The table below lists the effective hole mass and minimum direct gap of 11 crystals of space group I-42d, all of which were calculated with r2SCAN in VASP 6.6.1.

```
crystal     hole mass (mₑ)  minimum direct gap (eV)
GaAgTe2               0.16                    0.715
GaCuTe2               0.17                    0.720
Si2BP                 0.28                    0.564
B2SeC                 0.33                    1.060
LiGaSe2               0.49                    2.704
ZnBeS2                0.63                    3.579
SnS2                  0.68                    2.362
Ti2GaPt2Sb            0.78                    0.931
CaTiN2                1.18                    3.050
CaSiN2                1.31                    4.660
CaGeH2O4              2.79                    5.026
```

The minimum direct gap of CaGeH2O4, 5.026 eV, is the largest in the set, whereas that of Si2BP, 0.564 eV, is the smallest. Crystals with a larger effective hole mass tend to have a larger minimum direct gap as well, although the trend is not strict. An exception to the trend appears when Ti2GaPt2Sb is compared with LiGaSe2. The effective hole mass of Ti2GaPt2Sb, 0.78 mₑ, is larger than that of LiGaSe2, 0.49 mₑ, and still its minimum direct gap is smaller, 0.931 eV against 2.704 eV. The 3 crystals that contain calcium have a mean minimum direct gap of 4.245 eV, while the remaining crystals average 1.579 eV.